The table lists the calculated degree of spin polarisation near the Fermi level and density of 12 crystals of space group Cmmm. All values were obtained with PBE in the unnamed code.

```
crystal,degree of spin polarisation (%),density (g/cm³)
Mn2AlB2,31.49,5.81
FeNi,60.77,8.38
NiCuF4,96.62,4.70
NbVO4,83.92,5.16
MnCrO4,77.90,4.98
MnRu3,11.33,10.69
MnFe3,46.04,8.20
Ag2Pt3Ru5,0.22,14.41
TaMn,35.95,13.30
Fe5Co,17.30,8.18
Ag2Ir3Ru5,0.07,14.63
TiVO4,99.61,4.35
```

The degree of spin polarisation near the Fermi level is highest for TiVO4, at 99.61 %, and lowest for Ag2Ir3Ru5, at 0.07 %. Crystals with a higher degree of spin polarisation near the Fermi level tend to have a lower density.

Compared with Mn2AlB2, FeNi has a higher degree of spin polarisation near the Fermi level (60.77 % against 31.49 %) but a density that is higher (8.38 g/cm³ against 5.81 g/cm³). This pair runs against the tendency. Likewise, TaMn has a higher degree of spin polarisation near the Fermi level than Fe5Co (35.95 % against 17.30 %) and still shows a higher density (13.30 g/cm³ against 8.18 g/cm³). For the 3 crystals that contain ruthenium, the mean degree of spin polarisation near the Fermi level is 3.87 %. The remaining entries average 61.07 %.